This brief records the work function, mean nearest-neighbour distance and surface energy calculated for 11 films with (0001) faces. All values came from PBE calculations run in CP2K.

```
crystal       crystal structure    film  work function (eV)  mean nearest-neighbour distance (Å)  surface energy (J/m²)
Te(0001)                 P3_221  13.9 Å               4.618                                 2.86                    0.5
LiAg2(0001)               P-3m1  13.6 Å               3.997                                 2.75                    0.6
Lu(0001)                    hcp  16.1 Å               3.215                                 3.41                    1.2
Sc3Cd(0001)            P6_3/mmc  10.4 Å               3.659                                 3.12                    1.2
Al3Ni2(0001)              P-3m1   4.9 Å               4.218                                 2.44                    1.6
Ti3In(0001)            P6_3/mmc   9.5 Å               4.316                                 2.81                    1.7
MoSi2(0001)              P6_222  10.9 Å               4.191                                 2.51                    2.0
Rh(0001)                    hcp   8.8 Å               5.337                                 2.69                    2.0
VSi2(0001)               P6_422  12.6 Å               4.273                                 2.48                    2.2
NbSi2(0001)              P6_422  13.2 Å               4.233                                 2.59                    2.3
CrW4(0001)                 R-3m   4.5 Å               3.737                                 2.47                    3.7
```

Crystals with a higher surface energy mostly had a smaller mean nearest-neighbour distance. An exception appeared between NbSi2(0001) and Al3Ni2(0001). The surface energy was 2.3 J/m² for NbSi2(0001) and 1.6 J/m² for Al3Ni2(0001), but the mean nearest-neighbour distance was 2.59 Å and 2.44 Å, so the mean nearest-neighbour distance of NbSi2(0001) was larger.